This table covers 10 crystals of space group P3m1. Its columns give the effective hole mass and minimum direct gap, computed with LDA using FLEUR. All structures had already been relaxed with PBEsol. The values here were calculated on those structures.

| crystal | hole mass (mₑ) | minimum direct gap (eV) |
|---|---|---|
| YScO3 | 0.89 | 3.98 |
| YAlO3 | 1.30 | 3.05 |
| Al3AsP2 | 0.30 | 2.28 |
| BaAlGeH | 0.58 | 1.16 |
| MgCdTe2 | 0.27 | 1.15 |
| TiSiC2 | 0.33 | 1.01 |
| Cd4Pb2SeS5 | 1.14 | 1.00 |
| MgZnCd2Te4 | 0.20 | 0.83 |
| MgHgS2 | 0.27 | 0.63 |
| NaLi5Bi2 | 0.19 | 0.53 |

- Put the effective hole mass next to the minimum direct gap. Where the effective hole mass is larger, the minimum direct gap is mostly larger as well.
- Cd4Pb2SeS5 and Al3AsP2 break the pattern. The effective hole mass of Cd4Pb2SeS5 is larger: 1.14 mₑ against 0.30 mₑ. But its minimum direct gap is smaller: 1.00 eV against 2.28 eV.
- In the table, YScO3 has the largest minimum direct gap. That value is 3.98 eV. At the other end sits NaLi5Bi2, with 0.53 eV.
- Group the crystals. The 3 that contain magnesium have a mean minimum direct gap of 0.87 eV. The remaining ones have a mean of 1.86 eV.